## Calculated elastic constant C44 and lattice parameter a of crystals of space group I-43d

Calculations with PET-MAD-S 1.6 in UPET provided the elastic constant C44 and lattice parameter a of the 6 crystals of space group I-43d in the table.

| crystal | C44 (GPa) | a (Å) |
|---|---|---|
| Si3N4 | 220 | 6.445 |
| Ge3N4 | 162 | 6.801 |
| Sn3N4 | 77 | 7.488 |
| La3Pt3As4 | 38 | 9.605 |
| La3Pt3Sb4 | 33 | 10.022 |
| Si3Sb4 | 29 | 9.190 |

Crystals with a larger lattice parameter a tend to have a lower elastic constant C44, although not without exception. An exception is La3Pt3As4: its lattice parameter a is larger than that of Si3Sb4 (9.605 Å against 9.190 Å), yet its elastic constant C44 is higher (38 GPa against 29 GPa). The mean elastic constant C44 is 153 GPa over the 3 entries that contain nitrogen and 33 GPa over all other entries.